Below are the density of states near the Fermi level and maximum atomic spin moment of 15 crystals that contain vanadium. The calculations used PBE as implemented in VASP 6.6.1. All structures had been relaxed beforehand with PBEsol.

| crystal | DOS within 0.2 eV of the Fermi level (states/eV per atom) | max. spin moment of an atom (μB) |
|---|---|---|
| V6AlGe (Pm-3) | 1.59 | 0.215 |
| VMnB (Fmmm) | 0.91 | 0.470 |
| VSn2 (P6_422) | 0.69 | 0.559 |
| VMnC2 (Amm2) | 0.67 | 0.648 |
| NbV2MoS6 (R3) | 0.62 | 0.715 |
| V2MnFe (P4/mmm) | 0.90 | 0.753 |
| V3Ni4Si (Pm) | 1.06 | 0.782 |
| NbVCo3Cu3 (P-4m2) | 0.99 | 0.987 |
| VO2 (rutile) | 0.48 | 1.029 |
| VPdPtSi (Pmc2_1) | 0.82 | 1.076 |
| V3As2Se3 (P-62m) | 0.67 | 1.174 |
| VBO3 (R-3c) | 0.39 | 1.907 |
| Ba2VCrS6 (P-3m1) | 0.36 | 2.186 |
| Sr2VFeO6 (P4/mmm) | 0.27 | 2.632 |
| VMn2FeO6 (P4/mmm) | 0.30 | 4.515 |

VMn2FeO6 has the largest maximum atomic spin moment in the table, 4.515 μB, and V6AlGe has the smallest maximum atomic spin moment, 0.215 μB. Compared pair by pair, the crystal whose density of states near the Fermi level is higher usually has the smaller maximum atomic spin moment.

The tendency does not hold for V3Ni4Si and VSn2. Although V3Ni4Si has a higher density of states near the Fermi level (1.06 states/eV per atom against 0.69 states/eV per atom), its maximum atomic spin moment of 0.782 μB is larger than the 0.559 μB of VSn2. NbVCo3Cu3 is another exception: it has the higher density of states near the Fermi level (0.99 states/eV per atom against 0.67 states/eV per atom for VMnC2), yet its maximum atomic spin moment is larger (0.987 μB against 0.648 μB).

Whether all of these crystals can be made is not shown by such calculations. Some exist only on paper.